**Crystals of space group Pm that contain sulfur: calculated lattice parameter c and volume per atom**

We calculated lattice parameter c and volume per atom for 6 crystals of space group Pm that contain sulfur. The method was SCAN, and the program was VASP 6.6.1.

| crystal | c (Å) | volume per atom (Å³) |
|---|---|---|
| Cd5HgS6 | 10.18 | 25.28 |
| Mg2BeCd2HgS6 | 9.80 | 22.26 |
| Cd4TeSe2S | 7.56 | 29.17 |
| Ge2SeSO6 | 6.74 | 15.91 |
| Pb2SeSO6 | 6.42 | 14.92 |
| Sr2SeSO6 | 6.41 | 14.63 |

As a tendency, a larger lattice parameter c goes with a larger volume per atom. One exception involves Cd5HgS6 and Cd4TeSe2S. Of the two, Cd5HgS6 has the larger lattice parameter c, 10.18 Å to 7.56 Å. Its volume per atom, at 25.28 Å³, is smaller than the 29.17 Å³ of Cd4TeSe2S.